This table holds calculated effective electron mass and minimum direct gap for 6 crystals of space group R3. The method was SCAN, and the program was VASP 6.6.1. The crystal structures were relaxed beforehand with PBE. The mean atomic mass column follows directly from each formula.

```
crystal    electron mass (mₑ)  mean atomic mass (u)  minimum direct gap (eV)
AlFe2BiO6                1.83                    44                     1.38
Li2MoSnO6                0.90                    32                     2.66
LuAl2BiO6                0.45                    53                     3.34
Li2TaSbO6                0.66                    41                     3.78
LuAl2GaO6                0.38                    39                     4.49
LuYAl2O6                 0.50                    41                     5.96
```

Crystals with a larger effective electron mass mostly have a smaller minimum direct gap. The tendency fails for Li2TaSbO6 and LuAl2BiO6: effective electron mass 0.66 mₑ against 0.45 mₑ, minimum direct gap 3.78 eV against 3.34 eV. The crystal with the larger effective electron mass, Li2TaSbO6, has the larger minimum direct gap. The 3 crystals that contain lutetium have a mean effective electron mass of 0.44 mₑ, the others one of 1.13 mₑ.